Below are 16 point defects in crystals that contain arsenic with their outward shift of the neighbours and maximum shift of a host atom. All values were calculated in tblite at the GFN1-xTB level.

```
crystal	crystal structure	defect	mean outward shift of neighbours (Å)	max. shift of a host atom (Å)
Al5GaAs6	Cm	As vacancy (site 4 of 6), cell of 35 atoms	-0.32	0.732
Al5AsP4	R3m	P vacancy (site 1 of 4), cell of 29 atoms	-0.15	0.626
B4AsN3	Pmm2	As vacancy, cell of 31 atoms	-0.22	0.526
Al2AsP	R3m	P-on-Al antisite (next to 3 As and 1 P), cell of 28 atoms	0.15	0.521
GaAs	Pa-3	Ga-on-As antisite, cell of 32 atoms	0.08	0.436
AlGa2AsP2	P3m1	As-on-Ga antisite (next to 3 As and 1 P), cell of 24 atoms	0.15	0.328
Ga6SbAs5	Cm	Sb-on-As antisite (site 3 of 5), cell of 24 atoms	0.12	0.145
Al5GaAs3P3	P3m1	P-on-Ga antisite, cell of 48 atoms	-0.01	0.142
Ga3AlAs4	P3m1	Al-on-Ga antisite (site 1 of 3), cell of 32 atoms	-0.06	0.081
AlGa6As7	R3m	Al-on-Ga antisite (site 1 of 6), cell of 42 atoms	-0.07	0.077
GaAlAs2	C2	Ga-on-Al antisite (site 1 of 2), cell of 36 atoms	0.07	0.076
Al5Ga2As7	C2	Ga-on-Al antisite (site 3 of 3), cell of 28 atoms	0.07	0.071
Al3Ga2As2P3	R3m	Al-on-Ga antisite (next to 3 As and 1 P), cell of 30 atoms	-0.06	0.065
Al2Ga2AsP3	Amm2	P-on-As antisite, cell of 32 atoms	-0.05	0.052
In4AsP3	P3m1	P-on-As antisite, cell of 32 atoms	-0.04	0.049
Al2Ga4As3P3	P3m1	P-on-As antisite (site 3 of 3), cell of 36 atoms	-0.04	0.045
```

Of all entries, the As vacancy in Al5GaAs6 shows the largest maximum shift of a host atom (0.732 Å) and the P-on-As antisite in Al2Ga4As3P3 the smallest (0.045 Å). No clear trend links the maximum shift of a host atom to the outward shift of the neighbours here. Averaged over the 12 crystals that contain gallium, the maximum shift of a host atom is 0.188 Å. The remaining crystals average 0.430 Å.